The table lists the formation energy and mean nearest-neighbour distance of 13 crystals that contain titanium, as calculated with SevenNet-l3i5 in SevenNet. The mean atomic mass is not a calculated result but follows from the formula.

\begin{tabular}{lrrrr}
\hline
crystal & structure & formation energy (eV/atom) & mean atomic mass (u) & mean nearest-neighbour distance (Å) \\
\hline
HfTiO4 & Pc & -3.2753 & 48.39 & 1.946 \\
Zr2HfTiO8 & Cmmm & -3.2645 & 44.73 & 2.040 \\
SrCaTi2O6 & I-42m & -3.1305 & 31.94 & 2.084 \\
BaTi2PbO6 & Pmm2 & -2.6972 & 53.63 & 2.036 \\
Ti2O & CdI2 type & -1.8370 & 37.24 & 2.147 \\
Ti3SiCN3 & P4mm & -1.1469 & 28.21 & 1.981 \\
Hf2TiC3 & Immm & -0.9321 & 73.48 & 2.249 \\
Hf2TiSe6 & Immm & -0.9310 & 97.63 & 2.754 \\
HfTiV2Si8 & Amm2 & -0.4678 & 46.08 & 2.491 \\
TiTaSi2Ge2 & F222 & -0.4193 & 71.71 & 2.606 \\
TiTaSiC3 & Imm2 & -0.2898 & 48.82 & 2.112 \\
TiMo3 & P2/m & -0.1422 & 83.93 & 2.687 \\
TiRu2 & I4/mcm & -0.0345 & 83.34 & 2.559 \\
\hline
\end{tabular}

The mean nearest-neighbour distance mostly increases along with the formation energy. This does not hold for Ti3SiCN3 and SrCaTi2O6. The formation energy of Ti3SiCN3 is higher, -1.1469 eV/atom against -3.1305 eV/atom, while its mean nearest-neighbour distance is smaller, 1.981 Å against 2.084 Å. In addition, TiTaSiC3 deviates from the tendency when compared with Hf2TiSe6. Its formation energy is higher (-0.2898 eV/atom compared with -0.9310 eV/atom), whereas its mean nearest-neighbour distance is smaller than that of Hf2TiSe6 (2.112 Å compared with 2.754 Å).